Using MACE, the longitudinal speed of sound and volume per atom of 15 crystals that contain aluminium were calculated with MACE-MPA-0. The results are tabulated below.

| crystal | longitudinal speed of sound (km/s) | volume per atom (Å³) |
|---|---|---|
| AlInAg2Te4 (I-4) | 3.2 | 33.3 |
| ScZrAl6 (Fm-3m) | 7.1 | 17.3 |
| TiAlAg2 (P4/mmm) | 4.5 | 16.8 |
| Al5Ag (C2/m) | 5.2 | 16.6 |
| Al4CdCo (Pmma) | 5.1 | 16.5 |
| Al3Cu (Cmmm) | 5.8 | 15.0 |
| Al4CoNi3Si4 (Cm) | 6.5 | 14.0 |
| Al2CuRh (P2/m) | 5.8 | 13.8 |
| Al3RhIr2 (P-3m1) | 5.8 | 13.6 |
| NbAl2SbO8 (Cm) | 7.6 | 12.2 |
| AlGa2N3 (Cmc2_1) | 7.7 | 11.4 |
| CaLaAl2O6 (Fm-3m) | 7.4 | 10.9 |
| NbAl5C6 (C2/m) | 8.0 | 10.3 |
| AlInB2O6 (R-3) | 8.3 | 9.4 |
| AlB2 (P6/mmm) | 10.3 | 8.4 |

- Where the volume per atom is larger, the longitudinal speed of sound is usually lower.
- One exception is given by ScZrAl6 and Al4CdCo, with values of volume per atom of 17.3 Å³ and 16.5 Å³ and values of longitudinal speed of sound of 7.1 km/s and 5.1 km/s. Here the crystal with the larger volume per atom, ScZrAl6, has the higher longitudinal speed of sound.
- Another exception is found for Al4CoNi3Si4 and Al3RhIr2. Although Al4CoNi3Si4 has the larger volume per atom (14.0 Å³ against 13.6 Å³), its longitudinal speed of sound of 6.5 km/s is higher than that of Al3RhIr2 (5.8 km/s).
- A mean longitudinal speed of sound of 4.3 km/s is found for the 3 crystals that contain silver. For the others, the mean is 7.1 km/s.